For 13 crystals that contain selenium, density and volume per atom were calculated with MACE-MPA-0 in MACE 0.3.16. The table sums up what came out. Mean atomic mass is listed for reference only. It comes from the formula, not from the calculations.

```
crystal,density (g/cm³),mean atomic mass (u),volume per atom (Å³)
Li8Se3O (Pm-3m),2.7,25.70,15.6
ZnCdSe2 (P-4m2),5.2,83.93,26.8
Ta3Se4 (C2/m),10.2,122.68,19.9
TiCrSe2 (P-3m1),5.9,64.45,18.3
Ti2GaSeS2 (C2),5.1,51.42,16.8
TlAg3Se2 (C2/m),7.6,114.32,24.9
MnZnSe2 (P3m1),4.6,69.56,24.9
Ca2SeO (P4/mmm),3.5,43.78,20.9
NiCu2Se3 (P-6m2),6.0,70.45,19.7
Zn5Se2S3 (Cm),4.5,58.10,21.6
Sn4Se5S3 (Cm),5.1,80.49,26.4
Pb4SeS3 (R-3m),7.4,125.49,28.0
GeSn2Te2Se (P3m1),5.9,107.37,30.1
```

In most cases a larger volume per atom goes along with a higher mean atomic mass. Sn4Se5S3 and Ta3Se4 are a case where it does not hold. Sn4Se5S3 has 26.4 Å³ for volume per atom and Ta3Se4 has 19.9 Å³, yet the mean atomic mass of Sn4Se5S3 is lower, at 80.49 u against 122.68 u. Ca2SeO and TiCrSe2 do not follow the trend either. The volume per atom of Ca2SeO is larger (20.9 Å³ versus 18.3 Å³), while its mean atomic mass is lower (43.78 u versus 64.45 u for TiCrSe2). The volume per atom hardly differs between Ta3Se4 (19.9 Å³) and NiCu2Se3 (19.7 Å³), while the mean atomic mass clearly does (122.68 u and 70.45 u). GeSn2Te2Se comes out on top for volume per atom with 30.1 Å³, while Li8Se3O sits at the bottom with 15.6 Å³.